Values of surface energy, minimum direct gap, electron affinity and ionisation energy were computed with LDA in VASP 6.6.1 for 13 films with (001) faces. They are listed below.

```
crystal       crystal structure    film  surface energy (J/m²)  minimum direct gap (eV)  electron affinity (eV)  ionisation energy (eV)
MgF2(001)                rutile   4.5 Å                   1.36                    5.742                     2.1                   7.760
Ga2O3(001)                 C2/m  16.8 Å                   1.48                    1.278                     5.8                   7.071
ZrHfO4(001)              P2_1/c   8.0 Å                   1.74                    3.313                     3.3                   6.660
MgTi2O5(001)               Cmcm  14.8 Å                   1.55                    2.607                     4.1                   6.356
TiO2(001)                rutile  14.6 Å                   1.63                    2.233                     4.1                   6.323
WPbO4(001)               I4_1/a   5.8 Å                   0.39                    2.647                     3.8                   6.273
RbF(001)              rock salt   8.2 Å                   0.23                    5.226                     1.0                   6.092
HfO2(001)                rutile   8.0 Å                   2.41                    3.199                     2.3                   5.487
Ti3O5(001)                 Cmcm   4.9 Å                   1.25                    0.771                     4.3                   5.013
ZrSO(001)                 P2_13  11.3 Å                   1.76                    1.859                     3.1                   4.887
PbS(001)              rock salt  14.6 Å                   0.34                    0.559                     3.9                   4.420
Ba2SnO4(001)             I4/mmm  19.8 Å                   0.62                    2.782                     1.4                   4.086
LiBeAs(001)              P4/nmm   6.1 Å                   0.41                    1.374                     2.3                   3.519
```

MgF2(001) has the largest minimum direct gap (5.742 eV) and PbS(001) the smallest (0.559 eV). A larger electron affinity usually goes together with a smaller minimum direct gap in this table. WPbO4(001) has a larger electron affinity than LiBeAs(001) (3.8 eV against 2.3 eV), but its minimum direct gap is larger (2.647 eV against 1.374 eV).